Computed effective electron mass, band gap and effective hole mass of crystals of two elements

The following table collects the calculated effective electron mass, band gap and effective hole mass of 7 crystals of two elements. The calculations were carried out in GPAW 26.7.0 at the TASK level. The crystal structures had previously been relaxed with r2SCAN+D3(BJ).

| crystal | structure | electron mass (mₑ) | band gap (eV) | hole mass (mₑ) |
|---|---|---|---|---|
| SeI2 | rutile | 0.704 | 1.3 | 1.432 |
| HgS | P3_221 | 0.463 | 2.2 | 1.268 |
| PtS2 | CdI2 type | 0.336 | 0.9 | 1.231 |
| TeI2 | rutile | 1.015 | 1.2 | 0.962 |
| SnSe2 | CdI2 type | 0.371 | 1.3 | 0.941 |
| HgTe | P3_221 | 0.296 | 1.1 | 0.669 |
| GaSe | C2/m | 0.314 | 1.6 | 0.341 |

A relation between the effective electron mass and the band gap is not apparent from these data.